For each of 15 oxygen vacancies, the table gives defect formation energy, outward shift of the neighbours and maximum shift of a host atom. Values are results of PET-OMat-S calculations carried out with UPET.

| crystal | crystal structure | defect | defect formation energy (eV) | mean outward shift of neighbours (Å) | max. shift of a host atom (Å) |
|---|---|---|---|---|---|
| SiO2 | C2 | O vacancy (site 7 of 8), cell of 23 atoms | 1.3 | -0.21 | 0.37 |
| Ga2O3 | R-3c | O vacancy, cell of 39 atoms | 1.6 | -0.10 | 0.34 |
| NaO | P-62m | O vacancy (site 1 of 2), cell of 35 atoms | -1.0 | -0.10 | 0.21 |
| IrO2 | P4_2/mnm | O vacancy, cell of 23 atoms | 2.2 | -0.13 | 0.21 |
| Al2O3 | C2/m | O vacancy (site 1 of 3), cell of 29 atoms | 1.4 | -0.06 | 0.19 |
| Ta2O5 | Cmmm | O vacancy (site 2 of 3), cell of 27 atoms | 1.9 | -0.02 | 0.14 |
| CuO | P4_2/mmc | O vacancy, +1.5% biaxial strain in the (001) plane, cell of 31 atoms | 0.7 | -0.10 | 0.13 |
| SnO2 | P4_2/mnm | O vacancy, cell of 23 atoms | 1.5 | -0.06 | 0.12 |
| La2O3 | Ia-3 | O vacancy, cell of 39 atoms | 0.2 | 0.07 | 0.10 |
| ZnO | I4/mmm | O vacancy, −0.8% biaxial strain in the (001) plane, cell of 31 atoms | 1.4 | -0.07 | 0.09 |
| HfO2 | P4_2/nmc | O vacancy, cell of 23 atoms | 0.9 | -0.07 | 0.08 |
| ZrO2 | I4_1/amd | O vacancy, cell of 29 atoms | 1.1 | 0.04 | 0.07 |
| ReO3 | ReO3 type | O vacancy, cell of 31 atoms | 1.7 | 0.06 | 0.07 |
| SrO | rock salt | O vacancy, cell of 31 atoms | 0.9 | 0.07 | 0.07 |
| MgO | P6_3/mmc | O vacancy, cell of 31 atoms | 1.2 | 0.01 | 0.04 |

In general, the outward shift of the neighbours is smaller where the maximum shift of a host atom is larger. The relation is a tendency, not a rule. The tendency does not hold for the O vacancy in Ta2O5 compared with the O vacancy in ZnO. With a larger maximum shift of a host atom (0.14 Å, against 0.09 Å for the O vacancy in ZnO), the O vacancy in Ta2O5 has a larger outward shift of the neighbours, -0.02 Å against -0.07 Å. The same inconsistency appears for the O vacancy in La2O3 relative to the O vacancy in MgO. The O vacancy in La2O3 has the larger maximum shift of a host atom (0.10 Å vs. 0.04 Å), whereas its outward shift of the neighbours is larger (0.07 Å vs. 0.01 Å).